Crystals that contain yttrium, Poisson's ratio, Debye temperature and formation energy

This entry collects Poisson's ratio, Debye temperature and formation energy of 14 crystals that contain yttrium. We calculated everything with MACE-MPA-0, using MACE. The mean atomic mass is not a calculated result. It follows directly from the formula.

```json
[
  {"crystal": "YSc4N5", "structure": "I4/m", "Poisson's ratio": 0.18, "elastic Debye temperature (K)": 804.7, "formation energy (eV/atom)": -1.8779, "mean atomic mass (u)": 33.9},
  {"crystal": "Lu5YAl2N2", "structure": "I4/mmm", "Poisson's ratio": 0.18, "elastic Debye temperature (K)": 358.2, "formation energy (eV/atom)": -0.9854, "mean atomic mass (u)": 104.6},
  {"crystal": "YSc2N3", "structure": "Immm", "Poisson's ratio": 0.19, "elastic Debye temperature (K)": 770.7, "formation energy (eV/atom)": -1.8359, "mean atomic mass (u)": 36.8},
  {"crystal": "YAl4N5", "structure": "C2/m", "Poisson's ratio": 0.24, "elastic Debye temperature (K)": 734.4, "formation energy (eV/atom)": -1.1927, "mean atomic mass (u)": 26.7},
  {"crystal": "YSc4In3N8", "structure": "Pm", "Poisson's ratio": 0.24, "elastic Debye temperature (K)": 601.2, "formation energy (eV/atom)": -1.0628, "mean atomic mass (u)": 45.3},
  {"crystal": "YSc2In2N5", "structure": "C2/c", "Poisson's ratio": 0.24, "elastic Debye temperature (K)": 587.8, "formation energy (eV/atom)": -1.0080, "mean atomic mass (u)": 47.8},
  {"crystal": "YSc2In3N6", "structure": "Cm", "Poisson's ratio": 0.26, "elastic Debye temperature (K)": 527.7, "formation energy (eV/atom)": -0.7709, "mean atomic mass (u)": 50.6},
  {"crystal": "YGa2BiO6", "structure": "R3", "Poisson's ratio": 0.31, "elastic Debye temperature (K)": 397.8, "formation energy (eV/atom)": -2.2211, "mean atomic mass (u)": 53.3},
  {"crystal": "LaYTaNbO8", "structure": "C2", "Poisson's ratio": 0.31, "elastic Debye temperature (K)": 413.2, "formation energy (eV/atom)": -3.3446, "mean atomic mass (u)": 52.5},
  {"crystal": "KYNb2O6", "structure": "P4/mmm", "Poisson's ratio": 0.34, "elastic Debye temperature (K)": 497.9, "formation energy (eV/atom)": -2.7054, "mean atomic mass (u)": 41.0},
  {"crystal": "YNiCu", "structure": "Imma", "Poisson's ratio": 0.35, "elastic Debye temperature (K)": 281.8, "formation energy (eV/atom)": -0.2766, "mean atomic mass (u)": 70.4},
  {"crystal": "Y4P2Se3", "structure": "P-6m2", "Poisson's ratio": 0.37, "elastic Debye temperature (K)": 209.0, "formation energy (eV/atom)": -1.3256, "mean atomic mass (u)": 72.7},
  {"crystal": "YScNb2O8", "structure": "P2", "Poisson's ratio": 0.38, "elastic Debye temperature (K)": 374.6, "formation energy (eV/atom)": -3.2069, "mean atomic mass (u)": 37.3},
  {"crystal": "LaYAl2O6", "structure": "P-3m1", "Poisson's ratio": 0.39, "elastic Debye temperature (K)": 387.5, "formation energy (eV/atom)": -3.2915, "mean atomic mass (u)": 37.8}
]
```

There is a general tendency for a higher Debye temperature to come with a lower mean atomic mass. Compare YSc2In3N6 with YScNb2O8: Debye temperature is 527.7 K and 374.6 K, mean atomic mass is 50.6 u and 37.3 u. So YSc2In3N6 has the higher Debye temperature but the higher mean atomic mass. Of all crystals in the table, YSc4N5 has the highest Debye temperature (804.7 K) and Y4P2Se3 the lowest Debye temperature (209.0 K).